The numbers below are calculated, not measured. They give layer spacing, energy above the bulk and minimum direct gap for 14 sheets that contain molybdenum, from r2SCAN+D3(BJ) runs in the unnamed plane-wave code.

| crystal | form | layer spacing (Å) | energy above the bulk (J/m²) | minimum direct gap (eV) |
|---|---|---|---|---|
| CdMoTeO6 | 2 layers | 9.051 | 0.567 | 3.58 |
| WMoTe4 | 3 layers | 7.100 | 0.441 | 1.04 |
| WMoTe2S2 | 2 layers | 6.909 | 0.413 | 1.17 |
| Mo5Te2Se8 | 2 layers | 6.684 | 0.446 | 1.42 |
| Mo3TeSeS4 | 3 layers | 6.510 | 0.477 | 0.71 |
| WMoSe3S | 4 layers | 6.467 | 0.487 | 0.75 |
| W2Mo3Se7S3 | 2 layers | 6.463 | 0.464 | 1.48 |
| WMoSe2S2 | 5 layers | 6.395 | 0.476 | 1.47 |
| Mo2SeS3 | 2 layers | 6.295 | 0.470 | 1.30 |
| W2MoSeS5 | 2 layers | 6.279 | 0.469 | 1.65 |
| NbReMoS6 | 2 layers | 6.187 | 0.459 | 1.29 |
| MoS2 | 4 layers | 6.182 | 0.466 | 1.76 |
| WMo2S6 | 4 layers | 6.171 | 0.480 | 0.97 |
| WMoO4 | 5 layers | 4.991 | 0.462 | 1.63 |

For layer spacing, CdMoTeO6 is at the top with 9.051 Å. WMoO4 is at the bottom with 4.991 Å. I see no clear link between minimum direct gap and layer spacing in this table. The mean layer spacing is 7.251 Å for the 5 crystals that contain tellurium. For all others it is 6.159 Å.